Listed here are the band gap and lattice parameter c of 13 crystals with the wurtzite structure, each value calculated with r2SCAN+rVV10 in VASP.

```
crystal  band gap (eV)  c (Å)
BeO              8.525   4.37
AlN              4.923   4.97
AlP              2.257   6.34
AlAs             2.079   6.58
PbO              1.809   5.52
BAs              1.286   5.57
GaAs             1.001   6.57
SnSe             0.749   6.10
SiSn             0.431   6.98
InAs             0.168   7.06
HgSe             0.000   7.13
HS               0.000   6.86
HgTe             0.000   7.59
```

Down the group, each replacement lowers the band gap: AlN 4.923 eV, AlP 2.257 eV, AlAs 2.079 eV. Where the lattice parameter c is larger, the band gap tends to be smaller. The tendency does not hold for AlAs and SnSe. The lattice parameter c of AlAs is larger (6.58 Å against 6.10 Å), but its band gap (2.079 eV) is larger than that of SnSe (0.749 eV).